The band gaps of 15 crystals of space group R3m that contain oxygen were calculated with r2SCAN+rVV10 in VASP 6.6.1 and are tabulated below. The calculations use structures relaxed earlier with PBEsol. The column for mean atomic mass reflects the formula alone, not the calculations.

```
crystal      band gap (eV)  mean atomic mass (u)
Ca3AsPO8             5.112                  27.2
ScZnAlO4             3.778                  28.8
MgZnO2               2.146                  30.4
Ca3SbPO8             3.929                  30.8
Ga3PO7               4.087                  32.0
ScZnGaO4             2.872                  34.9
MgScGa3CdO8          2.995                  37.1
Ca3BiPO8             1.984                  37.6
MgGaInO4             2.671                  39.0
MgGa3InCdO8          2.493                  42.0
InFeO3               0.000                  43.7
Ga2CdO4              2.052                  45.1
GaInCdO4             1.133                  51.6
ZnCdO2               0.309                  52.4
ZrTiPb2O6            2.955                  64.9
```

In most cases the mean atomic mass is lower where the band gap is larger. The tendency does not hold for ZrTiPb2O6 and Ca3BiPO8: the band gap of ZrTiPb2O6 is larger (2.955 eV against 1.984 eV), while its mean atomic mass is higher (64.9 u against 37.6 u). The band gap of MgScGa3CdO8 (2.995 eV) is close to that of ZrTiPb2O6 (2.955 eV), while the mean atomic mass is 37.1 u and 64.9 u respectively.